We calculate the volume per atom and density of 12 crystals of space group I4/mmm that contain nickel with LDA, using VASP 6.6.1, and collect the values in the table below. Unlike the other columns, the mean atomic mass requires no calculation beyond the formula. The densities from LDA tend to be slightly high because the method usually gives slightly smaller volumes than measured.

| crystal | volume per atom (Å³) | mean atomic mass (u) | density (g/cm³) |
|---|---|---|---|
| CoNi2Si6 | 12.5 | 38.31 | 5.077 |
| Co3NiSi8 | 12.4 | 38.35 | 5.146 |
| Co2NiRuSi8 | 13.0 | 41.86 | 5.353 |
| Ni3Ru2Si10 | 13.5 | 43.94 | 5.397 |
| LaNi2Ge2 | 16.6 | 80.31 | 8.053 |
| LaNi2Sn2 | 19.7 | 98.74 | 8.308 |
| AlGaNi12Si2 | 10.4 | 53.57 | 8.586 |
| Fe2Ni | 10.4 | 56.79 | 9.080 |
| In4Ni3 | 15.8 | 90.77 | 9.535 |
| NiAgSn | 16.5 | 95.09 | 9.565 |
| Ni | 10.1 | 58.69 | 9.624 |
| NiAuSn | 16.6 | 124.79 | 12.516 |

The density ranges from 5.077 g/cm³ for CoNi2Si6 to 12.516 g/cm³ for NiAuSn. The table shows a tendency for the mean atomic mass to increase along with the density. Ni departs from this tendency: its density is higher than that of LaNi2Sn2 (9.624 g/cm³ against 8.308 g/cm³), yet its mean atomic mass is lower (58.69 u against 98.74 u). The atoms of LaNi2Sn2 are heavier on average, yet LaNi2Sn2 is less dense than Ni. They take up more room, 19.7 Å³ per atom against 10.1 Å³, and since density is the mean atomic mass divided by the volume per atom, this accounts for the difference. Another exception involves AlGaNi12Si2 and LaNi2Ge2. The density of AlGaNi12Si2 is higher than that of LaNi2Ge2, at 8.586 g/cm³ versus 8.053 g/cm³, but its mean atomic mass of 53.57 u is lower than the 80.31 u of LaNi2Ge2. Although LaNi2Ge2 has the heavier atoms, it has the lower density. The reason is the volume per atom: 16.6 Å³ for LaNi2Ge2 against 10.4 Å³ for AlGaNi12Si2. The extra room more than offsets the extra mass. For NiAgSn and Ni, the mean atomic mass differs clearly (95.09 u and 58.69 u), although the density is nearly the same (9.565 g/cm³ and 9.624 g/cm³). For the 3 crystals that contain cobalt, the mean density comes to 5.192 g/cm³. The remaining crystals average 8.963 g/cm³.